Crystals of space group Pm that contain carbon: lattice parameter a, density and lattice parameter b

Here are 11 crystals of space group Pm that contain carbon together with their lattice parameter a, density and lattice parameter b. These values are calculated, not measured: the method is GFN1-xTB, and the program is tblite.

```
crystal     a (Å)  density (g/cm³)  b (Å)
TaSi5C6     5.615             4.65   3.13
Si3GeC4     6.458             2.83   2.69
Ge6SnC      6.738             5.33   4.01
Si2GeC      6.204             3.52   3.64
Si6GeC5     5.790             3.16   3.30
Si3Ge2PbC2  5.234             5.35   3.69
SiC         5.504             2.85   3.11
Ge5Sn2C     6.905             5.56   4.06
HfSi4CN8    7.542             4.46   2.95
Si4SnC3     6.098             4.06   2.81
Si5Ge5SnC   6.769             4.14   3.89
```

Of all the crystals listed, HfSi4CN8 has the largest lattice parameter a, 7.542 Å, while Si3Ge2PbC2 has the smallest, 5.234 Å. Comparing density with lattice parameter a, we find no clear relation between the two in this table. Look at Ge6SnC next to Si3Ge2PbC2: a density of 5.33 g/cm³ against 5.35 g/cm³ is hardly a difference, but a lattice parameter a of 6.738 Å against 5.234 Å clearly is.